### Calculated Fermi velocity and density of states near the Fermi level for a set of crystals of space group I4mm

Tabulated are calculated Fermi velocity and density of states near the Fermi level (PBE, CP2K 2026.2) for 9 crystals of space group I4mm. The underlying crystal structures were obtained by relaxation with PBEsol. The mean atomic mass is not a calculated result but follows from the formula.

| crystal | mean Fermi velocity (×10⁵ m/s) | DOS within 0.2 eV of the Fermi level (states/eV per atom) | mean atomic mass (u) |
|---|---|---|---|
| AlNiCu | 6.552 | 0.4 | 49.74 |
| WSiGe | 4.962 | 0.2 | 94.85 |
| AlCoAg | 4.312 | 0.5 | 64.59 |
| ZrHfZn | 3.484 | 0.9 | 111.70 |
| AlCoRu | 3.079 | 0.7 | 62.33 |
| CrAlMo | 2.856 | 0.9 | 58.31 |
| HfVCd | 2.657 | 1.0 | 113.95 |
| ScVCd | 2.534 | 0.8 | 69.44 |
| AlCoPt | 2.448 | 1.1 | 93.67 |

Fermi velocity and density of states near the Fermi level tend to move in opposite directions across the table. Compared with ScVCd, ZrHfZn has a higher Fermi velocity, 3.484 ×10⁵ m/s against 2.534 ×10⁵ m/s, but a higher density of states near the Fermi level, 0.9 states/eV per atom against 0.8 states/eV per atom. The Fermi velocity ranges from 2.448 ×10⁵ m/s for AlCoPt to 6.552 ×10⁵ m/s for AlNiCu.